The table below listed the shear modulus, formation energy and elastic constant C11 of 7 crystals that contain titanium, all calculated with PBEsol in VASP.

```
crystal            shear modulus (GPa)  formation energy (eV/atom)  C11 (GPa)
TiMoC (I4_1md)                      83                       -0.45      457.2
Sr2TiGeO6 (Fm-3m)                  120                       -2.85      327.8
MgTiO3 (R3c)                        85                       -3.06      321.2
Ti2AlW (P4/mmm)                     80                       -0.29      254.1
Ti2CuAu (P4mm)                      70                       -0.32      203.6
TiAlCu (P3m1)                       46                       -0.07      179.8
Ti3CoSi8 (Pm-3m)                    30                       -0.20      130.0
```

The table showed a tendency for the shear modulus to be lower in crystals whose formation energy was higher. For Sr2TiGeO6 compared with MgTiO3, the tendency was reversed. The formation energy was -2.85 eV/atom against -3.06 eV/atom, while the shear modulus was 120 GPa against 85 GPa, so Sr2TiGeO6 had the higher formation energy and still the higher shear modulus.